Calculations with PBE in GPAW yield the Debye temperature, longitudinal speed of sound and volume per atom of 9 crystals that contain sulfur, which the table collects.

| crystal | structure | elastic Debye temperature (K) | longitudinal speed of sound (km/s) | volume per atom (Å³) |
|---|---|---|---|---|
| LiGaSeS | I2_12_12_1 | 280.2 | 4.4 | 22.4 |
| Zn2TeS | R3m | 263.4 | 4.2 | 24.6 |
| GeSnS2 | Cm | 254.9 | 3.8 | 23.2 |
| Cd2HgSeS2 | P3m1 | 186.3 | 3.5 | 27.5 |
| NaAgS | Pnma | 183.4 | 3.0 | 24.3 |
| CdZnS2 | Pmc2_1 | 272.2 | 4.6 | 22.9 |
| NaLi2Ga3Se3S3 | P31m | 284.6 | 4.3 | 19.2 |
| ZrSiS | P4/nmm | 538.7 | 7.0 | 17.1 |
| Pb4SeS3 | Pm-3m | 213.2 | 3.4 | 27.8 |

The volume per atom and the Debye temperature mostly move in opposite directions: crystals with a larger volume per atom usually show a lower Debye temperature. Compare Pb4SeS3 and NaAgS: the first has the larger volume per atom, 27.8 Å³ against 24.3 Å³, but its Debye temperature is higher, 213.2 K against 183.4 K.

Volumes calculated with PBE tend to exceed measured ones a little, so the densities come out slightly low.